Listed are 9 crystals that contain titanium and their mean nearest-neighbour distance and maximum zone-centre phonon frequency without LO shift. The calculations used SCAN and were carried out in VASP.

| crystal | mean nearest-neighbour distance (Å) | max. phonon at Γ, no LO shift (cm⁻¹) |
|---|---|---|
| HfTiPb2O6 (Fm-3m) | 2.14 | 858.06 |
| BaTiO3 (R3m) | 2.07 | 532.00 |
| TiCO4 (Cmmm) | 1.70 | 876.43 |
| Ba2TiPbO6 (Fm-3m) | 2.19 | 752.64 |
| SrTiO3 (cubic perovskite) | 2.11 | 547.68 |
| BaTiS3 (R3m) | 2.51 | 326.57 |
| TiGa (P4/mmm) | 2.79 | 260.60 |
| TiAl (P4/mmm) | 2.81 | 270.93 |
| TiNiSn (half-Heusler) | 2.54 | 264.46 |

In most pairs of crystals, the one with the higher maximum zone-centre phonon frequency without LO shift has the smaller mean nearest-neighbour distance. HfTiPb2O6 and BaTiO3 go against this. Although HfTiPb2O6 has the higher maximum zone-centre phonon frequency without LO shift of the two (858.06 cm⁻¹ and 532.00 cm⁻¹), its mean nearest-neighbour distance of 2.14 Å is larger than the 2.07 Å of BaTiO3. TiCO4 has the highest maximum zone-centre phonon frequency without LO shift in the table, 876.43 cm⁻¹. The lowest maximum zone-centre phonon frequency without LO shift belongs to TiGa, at 260.60 cm⁻¹.